# Calculated band gaps of crystals that contain oxygen

The table lists 6 crystals that contain oxygen with their band gaps, calculated with vdW-DF in SIESTA. The calculations used structures previously relaxed with PBEsol. Mean atomic masses are taken from the formulas, not from the calculations.

| crystal | band gap (eV) | mean atomic mass (u) |
|---|---|---|
| Zr2Hf3NO4 (R3m) | 0.0 | 79.59 |
| BaSr4Ta2Nb2O15 (P3m1) | 3.2 | 53.15 |
| CoAgO2 (P6_3/mmc) | 0.4 | 49.70 |
| SrZrO3 (cubic perovskite) | 3.4 | 45.37 |
| Al3GaO6 (R3) | 5.0 | 24.67 |
| ScAlO3 (Pnma) | 3.6 | 23.99 |

The band gap ranges from 0.0 eV for Zr2Hf3NO4 to 5.0 eV for Al3GaO6. As a rule, the mean atomic mass falls as the band gap rises in this table. Against the tendency, the mean atomic mass of BaSr4Ta2Nb2O15 is higher than that of CoAgO2 (53.15 u against 49.70 u), although BaSr4Ta2Nb2O15 has the larger band gap (3.2 eV against 0.4 eV).